# Table of surface energy and density of states near the Fermi level for films that contain tantalum

The values below are surface energy and density of states near the Fermi level of 13 films that contain tantalum, computed with r2SCAN as implemented in VASP 6.6.1.

| crystal | crystal structure | film | surface energy (J/m²) | DOS within 0.2 eV of the Fermi level (states/eV per atom) |
|---|---|---|---|---|
| TaAg(001) | P4/nmm | 12.1 Å | 4.108 | 1.09 |
| TaC(110) | rock salt | 11.0 Å | 3.393 | 0.34 |
| Ta3NbC4(010) | C2/m | 6.3 Å | 3.381 | 0.37 |
| Ta4W(100) | I4/m | 7.3 Å | 3.130 | 0.89 |
| ScTaN2(11-20) | P6_3/mmc | 4.6 Å | 2.952 | 0.42 |
| TaNi3(001) | Pmmn | 13.5 Å | 2.776 | 0.57 |
| TaAlCo2(110) | Heusler | 6.2 Å | 2.747 | 0.58 |
| Ta5CoMo4(110) | P4/mmm | 9.0 Å | 2.730 | 0.80 |
| Ta8W(100) | I4/mmm | 4.9 Å | 2.709 | 0.65 |
| Ta3Si5Ge(001) | C2 | 19.8 Å | 2.493 | 0.48 |
| HfTa2Ge6(001) | C222 | 6.8 Å | 1.991 | 0.68 |
| TiTaC2(110) | P4/mmm | 4.4 Å | 1.919 | 0.33 |
| TaGe2(0001) | P6_222 | 9.0 Å | 1.902 | 0.71 |

Across the table, knowing the surface energy of a crystal says little about its density of states near the Fermi level. A mean surface energy of 2.129 J/m² holds for the 3 crystals that contain germanium, and a mean of 2.984 J/m² for all others.